**Computed volume per atom and density of crystals that contain tin**

Listed here are 9 crystals that contain tin together with their volume per atom and density. The calculations used PBEsol as implemented in the unnamed plane-wave code. The column of mean atomic mass is taken from the formulas alone.

```
crystal    structure  volume per atom (Å³)  density (g/cm³)  mean atomic mass (u)
SiSn3           Imm2                  30.7            5.196                 96.05
Sn2Sb             P2                  27.3            7.279                119.73
Si3Ge5Sn2        R3m                  24.0            4.730                 68.48
SnS        rock salt                  23.6            5.296                 75.38
CuAuSn2         P312                  20.4           10.111                124.48
SnP3            R-3m                  20.2            4.357                 52.91
Ca2SnO4       P2_1/c                  15.1            4.138                 37.55
ZnSnO2          R-3m                  12.4            7.230                 54.02
TiSnO4          Pmmm                  11.3            5.658                 38.43
```

The highest density in the table belongs to CuAuSn2, at 10.111 g/cm³, and the lowest to Ca2SnO4, at 4.138 g/cm³. Crystals with a higher density mostly have a higher mean atomic mass as well. The trend does not hold for ZnSnO2 and SiSn3. Although the density of ZnSnO2 is higher (7.230 g/cm³ versus 5.196 g/cm³), its mean atomic mass is lower (54.02 u versus 96.05 u). Although the atoms of SiSn3 are heavier than those of ZnSnO2, each takes up 30.7 Å³ against 12.4 Å³. Since density is mean atomic mass divided by volume per atom, this larger volume makes SiSn3 the less dense crystal. Another case runs against the tendency. The density of TiSnO4 (5.658 g/cm³) is higher than that of Si3Ge5Sn2 (4.730 g/cm³), whereas the mean atomic mass of TiSnO4 (38.43 u) is lower than the mean atomic mass of Si3Ge5Sn2 (68.48 u). Volume per atom explains the result. For Si3Ge5Sn2 it is 24.0 Å³, for TiSnO4 only 11.3 Å³, and the difference is large enough that Si3Ge5Sn2 is less dense despite its heavier atoms. Similar densities (7.279 g/cm³ for Sn2Sb, 7.230 g/cm³ for ZnSnO2) do not bring similar mean atomic masses here: 119.73 u against 54.02 u.